This table lists the band gaps of 14 crystals that contain cadmium, calculated with PBE in CP2K. Prior to these calculations, all structures had been relaxed using PBEsol. The mean atomic mass is not a calculated result. It follows directly from the chemical formula.

| crystal | structure | mean atomic mass (u) | band gap (eV) |
|---|---|---|---|
| ZnCd4O5 | R-3m | 60 | 0.00 |
| Cd3Pt3Ge2 | Pmm2 | 133 | 0.00 |
| Zn4Cd3Se3S4 | R3m | 69 | 0.77 |
| CdP2 | P4_32_12 | 58 | 1.51 |
| ZnCdSiTe4 | I-4 | 102 | 1.46 |
| CdCu3O4 | Pm | 46 | 0.00 |
| Cd2SO | P3m1 | 68 | 0.00 |
| CdPbS2O6 | Pm | 48 | 2.56 |
| Cd5Se2S3 | R3m | 82 | 0.73 |
| CdGe2SnN4 | Cm | 54 | 0.27 |
| Mg3Cd2O5 | Immm | 38 | 1.40 |
| V2Cd2O7 | C2/m | 40 | 2.43 |
| CdCu2O3 | P6_3mc | 48 | 0.00 |
| CdCo2O3 | P6_3mc | 46 | 0.00 |

Within the present data, the band gap gives little indication of the mean atomic mass.

Measured band gaps are usually larger than those obtained with PBE.